This table holds calculated density of states near the Fermi level and outward shift of the neighbours for 9 point defects in crystals that contain copper. I ran the calculations in the unnamed code at the r2SCAN level.

| crystal | crystal structure | defect | DOS within 0.4 eV of the Fermi level (states/eV per atom) | mean outward shift of neighbours (Å) |
|---|---|---|---|---|
| CaCuO2 | P4/mmm | Ca-on-Cu antisite, cell of 32 atoms | 0.15 | 0.106 |
| In3Cu8Ag | R3m | In vacancy (next to 1 Ag, 12 Cu and 3 In), cell of 35 atoms | 0.35 | -0.053 |
| Al4CuPt | R-3m | Pt-on-Al antisite (10-fold site), cell of 24 atoms | 0.34 | -0.020 |
| Ti2Al2NiCu2Ir | P-4m2 | Ni-on-Cu antisite (site 2 of 2), cell of 32 atoms | 0.56 | -0.011 |
| TaAlCu | Amm2 | Ta vacancy (next to 5 Al, 7 Cu and 4 Ta), cell of 35 atoms | 0.50 | 0.005 |
| In5CuSe8 | F-43m | Cu-on-In antisite (4-fold site), cell of 28 atoms | 0.50 | -0.139 |
| SrCu4As2 | R-3m | Cu vacancy (next to 4 As and 6 Cu), cell of 27 atoms | 0.21 | -0.074 |
| CuAg11Sn4 | Fmm2 | Sn vacancy (site 1 of 2), cell of 31 atoms | 0.26 | -0.054 |
| CoCuSn2 | P-3m1 | Co vacancy, cell of 35 atoms | 0.58 | -0.002 |

The density of states near the Fermi level ranges from 0.15 states/eV per atom for the Ca-on-Cu antisite in CaCuO2 to 0.58 states/eV per atom for the Co vacancy in CoCuSn2. Sorting the crystals by density of states near the Fermi level does not bring their outward shift of the neighbours into any recognisable order.